## Table of band gaps for crystals that contain indium

The table lists the calculated band gaps of 8 crystals that contain indium, obtained with r2SCAN+rVV10 in VASP. The crystal structures were relaxed beforehand with r2SCAN. The column for mean atomic mass reflects the formula alone, not the calculations.

\begin{tabular}{lrr}
\hline
crystal & band gap (eV) & mean atomic mass (u) \\
\hline
GaIn5N6 (P3m1) & 0.1 & 61 \\
GaIn3As4 (P3m1) & 0.0 & 89 \\
Sc2Al2InN5 (Immm) & 1.8 & 33 \\
Sc2AlInN4 (P2/m) & 1.8 & 36 \\
In6Te (R-3m) & 0.2 & 117 \\
GaIn4B3Sb8 (P3m1) & 0.0 & 96 \\
AlInAsP (Pmn2\_1) & 1.7 & 62 \\
In5Sb4As (R3m) & 0.0 & 114 \\
\hline
\end{tabular}

The mean atomic mass of GaIn5N6 (61 u) is close to that of AlInAsP (62 u), while the band gap is 0.1 eV and 1.7 eV respectively. Mean atomic mass and band gap tend to move in opposite directions, a higher mean atomic mass mostly going with a smaller band gap. The tendency does not hold for In6Te and GaIn3As4: the mean atomic mass of In6Te is higher (117 u against 89 u), while its band gap is larger (0.2 eV against 0.0 eV). Averaged over the 3 crystals that contain aluminium, the band gap is 1.8 eV, compared with 0.1 eV for the rest.

Whether each of these crystals can be made is not shown by such calculations. Some of them exist only on paper.